**Films with (001) faces: calculated mean nearest-neighbour distance and maximum atomic spin moment**

In a series of GPAW 26.7.0 calculations with PBE, the mean nearest-neighbour distance and maximum atomic spin moment were determined for 12 films with (001) faces, and the table summarizes the outcome.

| crystal | crystal structure | film | mean nearest-neighbour distance (Å) | max. spin moment of an atom (μB) |
|---|---|---|---|---|
| FeRh2(001) | – | 12 Å, Fe at the surface | 2.63 | 2.944 |
| Sr2FeO4(001) | – | 12 Å, Sr at the surface | 2.11 | 2.795 |
| Sr2MnO4(001) | – | 12 Å, Sr at the surface | 2.11 | 2.618 |
| Co5Cu2(001) | – | 12 Å, Cu at the surface | 2.48 | 1.758 |
| Cr3SbP2(001) | – | 9 Å, Sb at the surface | 2.37 | 1.881 |
| Ti2Fe(001) | – | 12 Å, Fe at the surface | 2.65 | 2.421 |
| SrMnPbO4(001) | – | 12 Å, Pb at the surface | 2.11 | 2.648 |
| MnSi(001) | P2_13 | 6.8 Å | 2.36 | 2.730 |
| LaMnSi2(001) | Cmcm | 6.0 Å | 2.56 | 2.902 |
| Mn2Fe5(001) | – | 10 Å, Mn at the surface | 2.46 | 3.431 |
| MnP(001) | Pnma | 5.9 Å | 2.28 | 2.355 |
| NaMnF4(001) | P2_1/c | 8.4 Å | 1.93 | 3.653 |

The maximum atomic spin moment spans a range from 1.758 μB for Co5Cu2(001) up to 3.653 μB for NaMnF4(001). In the present set, the mean nearest-neighbour distance varies without any clear dependence on the maximum atomic spin moment.